The formation energy and volume per atom of crystals of space group P2_1 that contain tin

Using MACE-MPA-0 in MACE, the formation energy and volume per atom were calculated for 8 crystals of space group P2_1 that contain tin, and these values make up the table below. The column for mean atomic mass follows from the formula alone and is therefore not a calculated result.

```
crystal	mean atomic mass (u)	formation energy (eV/atom)	volume per atom (Å³)
InSn2	117.4	0.0361	28.1
Ge4SnPb	102.7	0.1009	27.9
Ru2SiSn	87.2	-0.3006	15.5
SiGe4Sn	72.9	0.0322	24.6
Ge4SnC	70.2	0.3150	20.3
GeSnO4	42.6	-1.6473	18.2
SnSiO4	35.1	-2.2054	18.7
Mg2SiSnN4	31.4	-0.7965	12.5
```

In most cases, the crystals with a larger volume per atom are also the ones whose mean atomic mass is higher, so the two properties tend to rise together. An example that breaks the trend is Ge4SnC, whose volume per atom of 20.3 Å³ is larger than the 15.5 Å³ of Ru2SiSn, but whose mean atomic mass of 70.2 u is lower than the 87.2 u of Ru2SiSn.